### Table of formation energy, mean nearest-neighbour distance and density for crystals that contain aluminium

Below are 12 crystals that contain aluminium with their formation energy, mean nearest-neighbour distance and density. The values come from calculations with PBE, run in Quantum ESPRESSO 7.5. The mean atomic mass is fixed by the formula. It is not an output of the calculations. Whether every crystal here can be made is not shown by such calculations. Some exist only on paper.

| crystal | formation energy (eV/atom) | mean nearest-neighbour distance (Å) | mean atomic mass (u) | density (g/cm³) |
|---|---|---|---|---|
| La2AlPtPb2 (Imm2) | −0.544 | 2.917 | 152.4 | 9.0 |
| ZnAlCuSb2 (Pmmm) | 0.227 | 2.693 | 79.9 | 6.1 |
| La2LuAlO6 (Pm) | −3.313 | 2.026 | 57.6 | 6.3 |
| TaNb2AlCN3 (Pmm2) | −0.795 | 2.139 | 56.0 | 8.9 |
| AlIn2N3 (I-4m2) | −0.335 | 2.055 | 49.8 | 5.9 |
| TiNbAl4Cu2 (P-4m2) | −0.205 | 2.684 | 47.0 | 5.1 |
| AlGa2InO6 (R3) | −1.987 | 1.950 | 37.7 | 6.0 |
| Sc2AlInN4 (P3m1) | −1.093 | 2.037 | 36.0 | 4.3 |
| Y2Sc3AlN6 (Cm) | −1.604 | 2.210 | 35.3 | 4.8 |
| Y2ScAlO6 (P4/mmm) | −3.081 | 2.044 | 34.6 | 5.0 |
| ScAlGa2N4 (R3m) | −0.728 | 2.126 | 33.4 | 5.6 |
| AlBP2 (P3m1) | −0.223 | 2.093 | 24.9 | 2.6 |

A larger mean nearest-neighbour distance goes with a higher formation energy in most cases here. Not every pair fits. For Y2Sc3AlN6 the mean nearest-neighbour distance is 2.210 Å, for AlIn2N3 it is 2.055 Å, so Y2Sc3AlN6 has the larger mean nearest-neighbour distance. Its formation energy, −1.604 eV/atom, is still lower than that of AlIn2N3, −0.335 eV/atom. La2AlPtPb2 and TiNbAl4Cu2 likewise do not follow the tendency. With 2.917 Å, the mean nearest-neighbour distance of La2AlPtPb2 is larger than the 2.684 Å of TiNbAl4Cu2. Its formation energy of −0.544 eV/atom is nonetheless lower than −0.205 eV/atom. The mean formation energy is −2.794 eV/atom for the 3 crystals that contain oxygen and −0.589 eV/atom for the rest. The formation energy is highest for ZnAlCuSb2 (0.227 eV/atom) and lowest for La2LuAlO6 (−3.313 eV/atom). Compare Sc2AlInN4 and Y2ScAlO6. Their mean nearest-neighbour distance is almost equal (2.037 Å and 2.044 Å), but their formation energy is not (−1.093 eV/atom and −3.081 eV/atom).